Ionisation energy, minimum direct gap, surface energy and electron affinity for a set of films with (101) faces

Given below are ionisation energy, minimum direct gap, surface energy and electron affinity of 6 films with (101) faces, as calculated with r2SCAN using VASP.

```
crystal	crystal structure	film	ionisation energy (eV)	minimum direct gap (eV)	surface energy (J/m²)	electron affinity (eV)
ZrGeO4(101)	I4_1/a	13.3 Å	6.3	4.031	1.7	2.37
RbInTe2(101)	I4/mcm	5.6 Å	4.7	2.382	0.1	2.45
Bi2SeO2(101)	I4/mmm	7.4 Å	5.0	2.227	0.4	2.76
ZrO2(101)	P4_2/nmc	14.7 Å	7.1	4.280	1.2	2.90
ZnIn2Se4(101)	I-42m	10.2 Å	6.0	1.460	0.5	4.59
PtS(101)	P4_2/mmc	18.1 Å	5.6	0.667	0.9	4.95
```

PtS(101) has the largest electron affinity in the table, at 4.95 eV. ZrGeO4(101) has the smallest, at 2.37 eV. A larger electron affinity mostly goes with a smaller minimum direct gap here. Against this trend, the minimum direct gap of ZrO2(101) (4.280 eV) is larger than that of RbInTe2(101) (2.382 eV), even though the electron affinity of ZrO2(101) (2.90 eV) is larger than that of RbInTe2(101) (2.45 eV). The 3 crystals that contain oxygen have a mean electron affinity of 2.68 eV, the others a mean of 4.00 eV.